Results for crystals of space group R3m: volume per atom and density

Calculations with vdW-DF3-opt2 in Quantum ESPRESSO 7.5 gave the volume per atom and density listed here for 11 crystals of space group R3m. The mean atomic mass needed no calculation beyond the formula.

```
crystal   volume per atom (Å³)  mean atomic mass (u)  density (g/cm³)
CuGeAsSe                 22.03                  72.5            5.467
InSe                     29.62                  96.9            5.432
ZnAlAsSe                 23.01                  61.6            4.442
GeSb2Te4                 31.56                 118.1            6.213
AlSbO3                   11.44                  39.3            5.710
Sc2GeSe4                 24.01                  68.3            4.728
ZnAlSbSe                 26.29                  73.3            4.629
InTe                     35.77                 121.2            5.626
InGaZnO4                 11.85                  44.8            6.282
CuGeAsTe                 24.98                  84.7            5.630
GeBi2Se4                 27.80                 115.2            6.883
```

Of all entries, the density was highest for GeBi2Se4 (6.883 g/cm³) and lowest for ZnAlAsSe (4.442 g/cm³). In this set, the mean atomic mass did not follow the density in any recognisable pattern. The mean density was 4.927 g/cm³ for the 3 crystals that contain aluminium, against 5.783 g/cm³ for the rest. With almost equal density (5.710 g/cm³ for AlSbO3, 5.630 g/cm³ for CuGeAsTe), the two differed clearly in mean atomic mass, at 39.3 u and 84.7 u.